Calculated maximum atomic spin moment and gap between filled and empty levels of point defects in crystals that contain titanium

Below are 9 point defects in crystals that contain titanium. The maximum atomic spin moment and gap between filled and empty levels in the table come from PW91 calculations run in SIESTA. These runs start from structures that had already been relaxed with PBE.

```
crystal,crystal structure,defect,max. spin moment of an atom (μB),gap between filled and empty levels (eV)
BaTiAl2O6,R-3,"Ni-doped, cell of 40 atoms",0.740,0.000
Hf3TiO8,I-42m,"La-doped, cell of 24 atoms",0.231,0.000
TiCoO3,R-3,"Hf-doped, cell of 40 atoms",2.587,0.000
Ti2CdNiO6,R3,"Ag-doped, cell of 40 atoms",1.599,0.000
Mg2TiGeO6,R3,"F-doped, cell of 40 atoms",0.452,0.043
Zr2HfTiO8,Pm,"Li interstitial, cell of 25 atoms",0.713,0.110
ZrHfTi2O8,I-4m2,"Ti vacancy (site 2 of 2), cell of 35 atoms",0.761,0.218
Zr2HfTiSi4O16,C2,"Si vacancy (site 1 of 3), cell of 23 atoms",0.675,0.580
Ti3MnO8,P6_3mc,"Mn-on-Ti antisite, cell of 24 atoms",2.765,1.514
```

In this table the maximum atomic spin moment and the gap between filled and empty levels show no clear relation. The 4 crystals that contain hafnium have a mean maximum atomic spin moment of 0.595 μB, against 1.629 μB for the rest. Of all entries, the Mn-on-Ti antisite in Ti3MnO8 has the largest maximum atomic spin moment (2.765 μB), while the maximum atomic spin moment of La-doped Hf3TiO8 is smallest (0.231 μB).